Below are shear modulus, Grüneisen parameter, linear thermal expansion coefficient at 300 K and density of 9 crystals of three elements. All values come from PET-OMAD-S calculations in UPET.

| crystal | shear modulus (GPa) | Grüneisen parameter at 300 K | linear thermal expansion at 300 K (×10⁻⁶/K) | density (g/cm³) |
|---|---|---|---|---|
| CuInS2 (I-42d) | 22.42 | 0.7 | 6 | 4.847 |
| ScInN2 (P-4m2) | 43.14 | 0.6 | 3 | 5.253 |
| Ga4Sb3P (P-43m) | 30.00 | 0.7 | 7 | 5.356 |
| ZrTi3C4 (Pm-3m) | 142.78 | 1.3 | 5 | 5.473 |
| InAlN2 (Cm) | 74.68 | 0.7 | 3 | 5.500 |
| SrIn2H2 (P-3m1) | 23.55 | 0.8 | 13 | 5.675 |
| Co3PtSi4 (R3) | 82.59 | 2.1 | 10 | 8.787 |
| HfPtGe (half-Heusler) | 58.55 | 1.5 | 7 | 13.024 |
| TiTaW2 (Pmmm) | 47.75 | 1.8 | 7 | 15.425 |

- Of the crystals listed, TiTaW2 has the highest density (15.425 g/cm³) and CuInS2 the lowest density (4.847 g/cm³).
- The Grüneisen parameter and the density largely follow each other: a larger Grüneisen parameter usually comes with a higher density.
- One exception is CuInS2 compared with ScInN2: its Grüneisen parameter is larger (0.7 against 0.6), but its density is lower (4.847 g/cm³ against 5.253 g/cm³).
- The mean density is 5.319 g/cm³ for the 4 crystals that contain indium and 9.613 g/cm³ for the remainder.